### Calculated electron affinity and ionisation energy of films that contain nitrogen

You'll find 10 films that contain nitrogen listed below together with their electron affinity and ionisation energy, each calculated with PBE using VASP. The crystal structures themselves come from an earlier relaxation with PBEsol.

<table>
<tr><th>crystal</th><th>crystal structure</th><th>film</th><th>electron affinity (eV)</th><th>ionisation energy (eV)</th></tr>
<tr><td>BaHfN2(11-20)</td><td>R3m</td><td>3.6 Å</td><td>2.131</td><td>3.1</td></tr>
<tr><td>ScAlGaN3(11-20)</td><td>P3m1</td><td>9.7 Å</td><td>2.600</td><td>4.5</td></tr>
<tr><td>YScN2(110)</td><td>P4/mmm</td><td>9.4 Å</td><td>3.031</td><td>3.1</td></tr>
<tr><td>YSc2N3(110)</td><td>I4/mmm</td><td>9.3 Å</td><td>3.136</td><td>3.2</td></tr>
<tr><td>TiNbCN(11-20)</td><td>P3m1</td><td>8.9 Å</td><td>3.555</td><td>3.6</td></tr>
<tr><td>AlN(110)</td><td>zinc blende</td><td>4.6 Å</td><td>3.563</td><td>5.2</td></tr>
<tr><td>ScInN2(110)</td><td>P4/mmm</td><td>4.5 Å</td><td>3.697</td><td>3.8</td></tr>
<tr><td>Sn3N4(0001)</td><td>P6_3/m</td><td>3.4 Å</td><td>4.821</td><td>6.1</td></tr>
<tr><td>Ge3N4(0001)</td><td>P6_3/m</td><td>7.7 Å</td><td>5.080</td><td>5.9</td></tr>
<tr><td>B2PN(11-20)</td><td>P3m1</td><td>4.3 Å</td><td>5.230</td><td>5.4</td></tr>
</table>

If you take the 4 crystals that contain scandium, their mean ionisation energy comes to 3.6 eV, against 4.9 eV for the remainder. In most cases a higher ionisation energy goes with a larger electron affinity, although there are exceptions. Take ScAlGaN3(11-20) and YSc2N3(110), which do not fit: the ionisation energy of ScAlGaN3(11-20) is higher (4.5 eV, against 3.2 eV for YSc2N3(110)), whilst its electron affinity is smaller (2.600 eV, against 3.136 eV).